CP2K was used with optB88-vdW to calculate minimum direct gaps. The calculations cover 7 crystals that contain lead. The table below gives the results. PBE was used for an earlier relaxation of the crystal structures. The chemical formula alone gives the mean atomic mass. It is listed for reference, not as a calculated result.

```
crystal     structure  mean atomic mass (u)  minimum direct gap (eV)
ZrTi2Pb3O9       Pmm2                  63.5                    2.340
CdPbTe2          P3m1                 143.7                    0.624
Cd4PbSe5         Imm2                 105.2                    1.279
Mg2Pb3Se5      I4/mmm                 106.5                    0.696
BaZr2PbO6        Pmm2                  62.3                    3.599
Pb6SeS5          C2/m                 123.5                    0.456
Pb2SeS           R-3m                 131.4                    0.421
```

The mean atomic mass and the minimum direct gap mostly move in opposite directions. Where the mean atomic mass is higher, the minimum direct gap is usually smaller. CdPbTe2 and Pb6SeS5 are an example of an exception. Although the mean atomic mass of CdPbTe2 is higher, at 143.7 u against 123.5 u, its minimum direct gap is larger, at 0.624 eV against 0.456 eV. Consider the 4 crystals that contain selenium. Their minimum direct gap averages 0.713 eV. The remaining crystals average 2.188 eV.